The table below lists mean nearest-neighbour distance, band gap and in-plane Young's modulus for 7 single layers that contain oxygen. All values were calculated with PBE in CP2K.

| crystal | mean nearest-neighbour distance (Å) | band gap (eV) | in-plane Young's modulus (N/m) |
|---|---|---|---|
| LaClO | 2.657 | 4.67 | 89 |
| YClO | 2.507 | 5.04 | 110 |
| CdSnO2 | 2.238 | 1.78 | 20 |
| MoO2 | 2.046 | 0.90 | 202 |
| BiClO | 2.610 | 2.54 | 62 |
| GaClO | 2.319 | 1.27 | 91 |
| WO2 | 2.043 | 1.38 | 240 |

In this set, the mean nearest-neighbour distance spans 2.043 Å (WO2) to 2.657 Å (LaClO). As a general tendency, the band gap is larger in crystals whose mean nearest-neighbour distance is larger. The trend does not hold for LaClO and YClO. Although LaClO has the larger mean nearest-neighbour distance (2.657 Å versus 2.507 Å), its band gap of 4.67 eV is smaller than the 5.04 eV of YClO.